**Comparison of crystals that contain selenium by calculated band gap, effective electron mass, formation energy and effective hole mass**

The table reports band gap, effective electron mass, formation energy and effective hole mass for 12 crystals that contain selenium. These values were not measured but calculated, with PBEsol in VASP. Compared with measurements, band gaps from PBEsol are usually too small.

| crystal | band gap (eV) | electron mass (mₑ) | formation energy (eV/atom) | hole mass (mₑ) |
|---|---|---|---|---|
| W3MoSe12 (P4) | 0.4 | 0.31 | -0.07 | 0.603 |
| Cd5HgSeS5 (P3m1) | 0.4 | 0.07 | -0.53 | 0.227 |
| Ag4SeSO8 (F222) | 0.5 | 0.42 | -0.68 | 1.231 |
| Ga3InHg2Se8 (C2) | 0.8 | 0.10 | -0.47 | 0.208 |
| Zn2Cd2TeSe2S (P3) | 0.9 | 0.09 | -0.55 | 0.234 |
| NaGa2AgSe4 (I-4) | 0.9 | 0.12 | -0.60 | 0.306 |
| CsK3Se2S4 (Cm) | 1.1 | 0.61 | -0.83 | 1.706 |
| Be3Cd4Te6Se (Cm) | 1.2 | 0.13 | -0.36 | 0.268 |
| Mg2GaAgSe4 (I-42m) | 1.3 | 0.13 | -0.81 | 0.408 |
| CsYHgSe3 (Cmcm) | 1.4 | 0.21 | -1.26 | 0.396 |
| Mg5TeSe4 (Imm2) | 1.8 | 0.18 | -1.13 | 0.560 |
| Ba3SeS2 (P-6m2) | 2.0 | 0.60 | -2.07 | 1.762 |

In most cases, the effective hole mass is larger where the effective electron mass is larger. One deviation is seen for Ga3InHg2Se8 compared with Cd5HgSeS5: the effective electron mass is larger for Ga3InHg2Se8 (0.10 mₑ) than for Cd5HgSeS5 (0.07 mₑ), whereas the effective hole mass of Ga3InHg2Se8 (0.208 mₑ) is smaller than that of Cd5HgSeS5 (0.227 mₑ). The effective electron mass is largest for CsK3Se2S4 (0.61 mₑ) and smallest for Cd5HgSeS5 (0.07 mₑ).